## Crystals that contain calcium: band gaps

For this report, the band gaps of 14 crystals that contain calcium were calculated with PBEsol+U using VASP 6.6.1, and the results are collected in the following table. The crystal structures used here had already been relaxed with PBEsol before these calculations were carried out. Unlike the other columns, the mean atomic mass was not calculated but taken from the formula of each crystal.

| crystal | structure | mean atomic mass (u) | band gap (eV) |
|---|---|---|---|
| SrCaTi2O6 | I-42m | 32 | 2.8 |
| SrCaTi2O6 | P4/mmm | 32 | 2.2 |
| Ca2TiPbO6 | I4/m | 43 | 1.7 |
| Ca2ZrTiO6 | P4/mmm | 32 | 2.2 |
| SrCaTiPbO6 | I-4 | 48 | 1.9 |
| CaMg2Hg3O6 | C2/m | 66 | 2.1 |
| CaMgO2 | Pmn2_1 | 24 | 3.0 |
| BaCaTi2O6 | P4/mmm | 37 | 2.3 |
| SrCa3Ti2Pb2O12 | P-4 | 45 | 1.8 |
| Sr3CaTi2Pb2O12 | P-4 | 50 | 1.8 |
| CaCdC2O6 | R-3 | 27 | 3.6 |
| Ca2TiMnO6 | Fm-3m | 28 | 1.5 |
| SrCaZr2O6 | P4/mmm | 41 | 3.3 |
| SrCaHf2O6 | P4/mmm | 58 | 3.6 |

The series SrCaTi2O6 (P4/mmm) 2.2 eV, SrCaZr2O6 3.3 eV, SrCaHf2O6 3.6 eV shows a steady rise in band gap as one element is replaced by the next one down its group. In this table, the band gap and the mean atomic mass do not seem to be related in any clear way. Among the 9 crystals that contain titanium, the band gap averages 2.0 eV, whereas the other crystals average 3.1 eV.